**Crystals of four elements: net spin moment per atom and band gap on the k-point mesh**

For 13 crystals of four elements, the net spin moment per atom and band gap on the k-point mesh given below were calculated with r2SCAN, using VASP 6.6.1. The crystal structures were relaxed beforehand with PBE+U, a different method from the one used for these values. Zero stands for any gap under 0.1 eV.

```
crystal       structure  net moment per atom (μB)  gap on the k-point mesh (eV)
Sr3V2WO9       P6_3/mmc                     0.000                          0.00
Ca4Ni6WO16         Fmm2                     0.000                          1.03
RbKVF5             C2/m                     0.000                          1.18
VZn3AlO6             Cm                     0.000                          0.71
Cr2Tl3SbO6         C2/m                     0.000                          0.00
CaCoBO4            Ccc2                     0.000                          0.58
CaNiB3O7           Cmme                     0.083                          0.20
Rb2V3AgF12         C2/m                     0.111                          0.81
K2Ta5CrO15         Cmmm                     0.130                          0.46
BaInNiF7           C2/c                     0.200                          2.30
CaMn4Cu3O12        Im-3                     0.750                          0.00
MnCoHgF6         P4_2nm                     0.889                          0.66
Li5Mn5Ni2O12         C2                     1.000                          0.60
```

The 3 crystals in the table that contain manganese differ in mean net spin moment per atom from the others: 0.880 μB compared with 0.052 μB. No clear relation between the band gap on the k-point mesh and the net spin moment per atom is apparent in the table.